### Calculated values of density of states near the Fermi level and mean nearest-neighbour distance for crystals of space group P4/nmm

For 9 crystals of space group P4/nmm, the following table gives the density of states near the Fermi level and mean nearest-neighbour distance. These values come from calculations with WC, carried out in SIESTA.

| crystal | DOS within 0.2 eV of the Fermi level (states/eV per atom) | mean nearest-neighbour distance (Å) |
|---|---|---|
| NaInSi | 0.16 | 2.89 |
| TiCd | 0.61 | 2.84 |
| LaZn2InAs | 0.35 | 2.73 |
| LaZn2AlAs | 0.32 | 2.67 |
| LaZn2GaAs | 0.28 | 2.65 |
| LaPt2Si2 | 0.53 | 2.62 |
| AlCu | 0.24 | 2.52 |
| ZrCuSiP | 0.17 | 2.51 |
| BaNiS2 | 0.48 | 2.49 |

In this table, the density of states near the Fermi level and the mean nearest-neighbour distance show no clear relation to each other. The two ends of the table in mean nearest-neighbour distance are NaInSi, with 2.89 Å, and BaNiS2, with 2.49 Å, the former having the largest mean nearest-neighbour distance and the latter the smallest mean nearest-neighbour distance. No simple group trend appears in LaZn2AlAs 2.67 Å, LaZn2GaAs 2.65 Å, LaZn2InAs 2.73 Å: as one element moves down its group, the mean nearest-neighbour distance goes up at some steps and down at others.